The table gives the volume per atom and density calculated for 8 crystals of two elements. The calculations were performed with Quantum ESPRESSO 7.5 at the vdW-DF3-opt2 level. The mean atomic mass was obtained from the formula and not from the calculations.

```
crystal          mean atomic mass (u)  volume per atom (Å³)  density (g/cm³)
RuO2 (rutile)                      44                  10.5              7.0
C5F4 (P2_1/c)                      15                  11.8              2.1
NbO2 (C2/m)                        42                  13.5              5.1
SO2 (Aea2)                         21                  17.0              2.1
MoS2 (P6_3/mmc)                    53                  17.8              5.0
WS2 (P6_3/mmc)                     83                  17.9              7.7
AuSn4 (Ccce)                      134                  25.7              8.7
Nb2S5 (C2/m)                       49                  29.0              2.8
```

Among the crystals considered, Nb2S5 has the largest volume per atom, at 29.0 Å³, while the smallest volume per atom, 10.5 Å³, is obtained for RuO2. In most cases, the volume per atom is larger where the mean atomic mass is higher. An exception is found for RuO2 and SO2. The mean atomic mass of RuO2 is higher (44 u against 21 u), yet its volume per atom is smaller (10.5 Å³ against 17.0 Å³). Another deviation is observed for WS2, whose mean atomic mass is higher than that of Nb2S5 (83 u versus 49 u). Nevertheless, the volume per atom obtained for WS2, 17.9 Å³, is smaller than the 29.0 Å³ found for Nb2S5. Averaged over the 3 crystals that contain oxygen, the volume per atom is 13.7 Å³. For the rest of the table, the average is 20.4 Å³.